The table below lists the density and band gap of 8 crystals that contain arsenic, all calculated with PBEsol in ABINIT.

```
crystal    structure  density (g/cm³)  band gap (eV)
BSbAsP           R3m            5.474           0.00
Ga4AsP3          R3m            4.468           1.21
BeSnAs2        I-42d            5.253           0.59
GaNi5As       P4/mmm            8.808           0.00
Ga4Sb2AsP       P3m1            5.240           0.00
KSnAs         P6_3mc            4.159           0.39
Sr3AsN         Pm-3m            4.562           0.38
GaInSbAs        P3m1            5.544           0.00
```

The density and the band gap run roughly against each other: a higher density usually comes with a smaller band gap. BeSnAs2 and Sr3AsN show that the rule can fail. The density is higher for BeSnAs2 (5.253 g/cm³) than for Sr3AsN (4.562 g/cm³), whereas the band gap is larger for BeSnAs2 (0.59 eV) than for Sr3AsN (0.38 eV). With 5.253 g/cm³ and 5.240 g/cm³, BeSnAs2 and Ga4Sb2AsP are close in density, yet their band gap is 0.59 eV and 0.00 eV respectively.

The band gaps from PBEsol are, as a rule, smaller than measured band gaps.